### Computed longitudinal speed of sound, elastic constant C13 and Poisson's ratio of crystals that contain nitrogen

This table gives the longitudinal speed of sound, elastic constant C13 and Poisson's ratio of 8 crystals that contain nitrogen. The values are results of calculations with PBEsol in the unnamed code.

```
crystal,structure,longitudinal speed of sound (km/s),C13 (GPa),Poisson's ratio
TaSeN,P4/nmm,5.070,135.02,0.3487
HfTaNbN3,I4mm,6.200,123.12,0.3150
H4NF,P6_3mc,6.356,27.32,0.4102
HfTaNb2N4,P-6m2,7.147,168.08,0.2445
NbRuN,P4/nmm,7.249,191.25,0.2849
WMo7N8,P3m1,8.118,259.10,0.2453
Al2PN,P3m1,8.346,67.37,0.2933
Zr3NbC2N2,R-3m,8.388,171.76,0.2231
```

An inverse trend is visible. Crystals with a higher longitudinal speed of sound mostly show a lower Poisson's ratio. Al2PN is an exception. Its longitudinal speed of sound is higher than that of HfTaNb2N4 (8.346 km/s against 7.147 km/s). Yet its Poisson's ratio, 0.2933, is higher than that of HfTaNb2N4, 0.2445. The mean longitudinal speed of sound is 6.139 km/s among the 3 crystals that contain tantalum. It is 7.691 km/s among all other entries. The longitudinal speed of sound spans a range from 5.070 km/s for TaSeN to 8.388 km/s for Zr3NbC2N2.